Calculations with PBE in ABINIT have now been completed for 7 crystals of space group Cmmm, and the table presents the resulting densities of states near the Fermi level. All calculations start from structures that had previously been relaxed with PBEsol. The mean atomic mass is included for reference. It is obtained from the formula and does not depend on the calculations.

\begin{tabular}{lrr}
\hline
crystal & DOS within 0.2 eV of the Fermi level (states/eV per atom) & mean atomic mass (u) \\
\hline
TiNbS4 & 0.49 & 44.8 \\
Ti2NbMo3 & 1.07 & 79.4 \\
NbMo3 & 0.50 & 95.2 \\
NbW3 & 0.41 & 161.1 \\
VSnS4 & 0.36 & 49.6 \\
NbRuO4 & 0.67 & 43.0 \\
TaNbAl6 & 0.14 & 54.5 \\
\hline
\end{tabular}

Within this set of crystals, the mean atomic mass gives no reliable indication of the density of states near the Fermi level. Among all entries, the density of states near the Fermi level is highest for Ti2NbMo3, with 1.07 states/eV per atom, and lowest for TaNbAl6, with 0.14 states/eV per atom.